Crystals of four elements: mean nearest-neighbour distance and band gap

The table below gives the mean nearest-neighbour distance and band gap of 11 crystals of four elements, calculated with PBE+D3(BJ) in CP2K 2026.2. Unlike the other columns, the mean atomic mass needs no calculation, since the formula alone fixes it.

| crystal | structure | mean nearest-neighbour distance (Å) | mean atomic mass (u) | band gap (eV) |
|---|---|---|---|---|
| AlGaCO | Pm | 1.92 | 31.18 | 0.00 |
| ZnCdNCl | P3m1 | 2.12 | 56.81 | 0.00 |
| Sr2SnPbO6 | C2/m | 2.18 | 59.71 | 0.96 |
| In2CuPS2 | I-4m2 | 2.42 | 64.71 | 0.00 |
| GaIn2AsN2 | Imm2 | 2.13 | 67.05 | 0.00 |
| AlIn3As2N2 | Pm | 2.20 | 68.66 | 0.00 |
| Na2Bi2SeO3 | Imm2 | 2.40 | 73.86 | 1.53 |
| SrCuBiS3 | Cmcm | 2.55 | 76.05 | 1.70 |
| Zn3CdTeSe3 | Pmm2 | 2.52 | 84.13 | 0.80 |
| GaSbTeSe2 | R3m | 2.77 | 95.41 | 0.00 |
| Bi4SbBrO4 | C2/m | 2.53 | 110.16 | 0.00 |

In most cases, going to a crystal with a larger mean nearest-neighbour distance also brings a higher mean atomic mass. In2CuPS2 and AlIn3As2N2 run against this: In2CuPS2 has the larger mean nearest-neighbour distance (2.42 Å against 2.20 Å), yet its mean atomic mass is lower (64.71 u against 68.66 u).

Take SrCuBiS3 and Bi4SbBrO4. Their mean nearest-neighbour distances are close, 2.55 Å and 2.53 Å, while their mean atomic masses are clearly apart, 76.05 u and 110.16 u. Of all the crystals listed, GaSbTeSe2 has the largest mean nearest-neighbour distance (2.77 Å) and AlGaCO the smallest (1.92 Å).